### Crystals of two elements and their calculated density of states near the Fermi level and volume per atom

The table below contains 14 crystals of two elements, together with their density of states near the Fermi level and volume per atom as calculated in ABINIT with PBE.

```json
[
  {"crystal": "AgRu (WC type)", "DOS within 0.2 eV of the Fermi level (states/eV per atom)": 1.196, "volume per atom (Å³)": 15.82},
  {"crystal": "TiCu (WC type)", "DOS within 0.2 eV of the Fermi level (states/eV per atom)": 1.175, "volume per atom (Å³)": 14.49},
  {"crystal": "Co3Ir (Pmm2)", "DOS within 0.2 eV of the Fermi level (states/eV per atom)": 1.092, "volume per atom (Å³)": 11.95},
  {"crystal": "CoCu (NiAs type)", "DOS within 0.2 eV of the Fermi level (states/eV per atom)": 0.987, "volume per atom (Å³)": 11.44},
  {"crystal": "PtMo (WC type)", "DOS within 0.2 eV of the Fermi level (states/eV per atom)": 0.784, "volume per atom (Å³)": 15.50},
  {"crystal": "Ti2C (R-3m)", "DOS within 0.2 eV of the Fermi level (states/eV per atom)": 0.642, "volume per atom (Å³)": 13.28},
  {"crystal": "GaPb3 (Fm-3m)", "DOS within 0.2 eV of the Fermi level (states/eV per atom)": 0.636, "volume per atom (Å³)": 29.51},
  {"crystal": "Si2Sn (antifluorite)", "DOS within 0.2 eV of the Fermi level (states/eV per atom)": 0.613, "volume per atom (Å³)": 23.57},
  {"crystal": "TaMo2 (Fmmm)", "DOS within 0.2 eV of the Fermi level (states/eV per atom)": 0.534, "volume per atom (Å³)": 16.52},
  {"crystal": "VH2 (fluorite)", "DOS within 0.2 eV of the Fermi level (states/eV per atom)": 0.480, "volume per atom (Å³)": 6.21},
  {"crystal": "InCu (P4/mmm)", "DOS within 0.2 eV of the Fermi level (states/eV per atom)": 0.368, "volume per atom (Å³)": 17.82},
  {"crystal": "AlCu (P4/nmm)", "DOS within 0.2 eV of the Fermi level (states/eV per atom)": 0.247, "volume per atom (Å³)": 13.78},
  {"crystal": "TiC (rock salt)", "DOS within 0.2 eV of the Fermi level (states/eV per atom)": 0.149, "volume per atom (Å³)": 10.17},
  {"crystal": "HfOs (CsCl type)", "DOS within 0.2 eV of the Fermi level (states/eV per atom)": 0.139, "volume per atom (Å³)": 17.25}
]
```

Within this table, the volume per atom and the density of states near the Fermi level appear to be unrelated.